We ran MACE-MPA-0+D3(BJ) calculations in MACE 0.3.16 on 7 strontium vacancies in crystals that contain oxygen, and the table shows the resulting defect formation energy, maximum shift of a host atom and outward shift of the neighbours.

| crystal | crystal structure | defect | defect formation energy (eV) | max. shift of a host atom (Å) | mean outward shift of neighbours (Å) |
|---|---|---|---|---|---|
| Sr3GeO5 | P-43m | Sr vacancy, cell of 35 atoms | 6.413 | 0.278 | 0.23 |
| SrTiO3 | cubic perovskite | Sr vacancy, cell of 34 atoms | 8.564 | 0.103 | 0.09 |
| SrO | rock salt | Sr vacancy, cell of 31 atoms | 0.825 | 0.182 | 0.18 |
| Sr2HfSnO6 | I4/m | Sr vacancy, cell of 29 atoms | 8.758 | 0.256 | 0.13 |
| Sr3Ti2O7 | I4/mmm | Sr vacancy (12-fold site), cell of 23 atoms | 9.316 | 0.116 | 0.06 |
| Sr2ZrTiO6 | I4/m | Sr vacancy, cell of 39 atoms | 8.020 | 0.206 | 0.12 |
| BaSrZrGeO6 | F-43m | Sr vacancy, cell of 39 atoms | 7.419 | 0.119 | 0.12 |

- The largest maximum shift of a host atom in the table belongs to the Sr vacancy in Sr3GeO5 (0.278 Å), and the smallest to the Sr vacancy in SrTiO3 (0.103 Å).
- Crystals with a larger maximum shift of a host atom mostly have a larger outward shift of the neighbours as well, although the trend is not strict.
- The tendency does not hold for the Sr vacancy in Sr2HfSnO6 and the Sr vacancy in SrO. Although the maximum shift of a host atom of the Sr vacancy in Sr2HfSnO6 is larger (0.256 Å against 0.182 Å), its outward shift of the neighbours is smaller than that of the Sr vacancy in SrO (0.13 Å against 0.18 Å).
- For the 3 crystals that contain titanium, the maximum shift of a host atom averages 0.142 Å, whereas the other crystals come to 0.209 Å on average.

These energies describe neutral defects, where atoms are exchanged with the pure elements.